Calculated volume per atom, effective electron mass and lattice parameter b for crystals of space group Immm that contain nitrogen

The table lists volume per atom, effective electron mass and lattice parameter b for 9 crystals of space group Immm that contain nitrogen. All values were calculated with PBE in Quantum ESPRESSO.

\begin{tabular}{lrrr}
\hline
crystal & volume per atom (Å³) & electron mass (mₑ) & b (Å) \\
\hline
Sc2InN3 & 12.0 & 0.427 & 4.58 \\
Lu2InN3 & 13.2 & 0.370 & 4.74 \\
La3Si2N3O4 & 12.1 & 0.485 & 3.73 \\
YSc2In2N5 & 12.8 & 0.159 & 4.71 \\
Sc3Al2N5 & 10.4 & 0.333 & 4.43 \\
Sc2GaN3 & 11.0 & 0.392 & 4.51 \\
YGa4N5 & 10.9 & 0.383 & 4.56 \\
YAl4N5 & 9.9 & 0.467 & 4.44 \\
Y2InN3 & 14.2 & 0.386 & 4.88 \\
\hline
\end{tabular}

Y2InN3 has the largest volume per atom in the table: 14.2 Å³. YAl4N5 has the smallest: 9.9 Å³. The trend is positive. A larger volume per atom usually comes with a larger lattice parameter b. La3Si2N3O4 goes against this trend. Its volume per atom is larger than that of YGa4N5, 12.1 Å³ against 10.9 Å³. Yet its lattice parameter b is smaller, 3.73 Å against 4.56 Å. The 4 crystals that contain indium have a mean volume per atom of 13.1 Å³. The others average 10.9 Å³.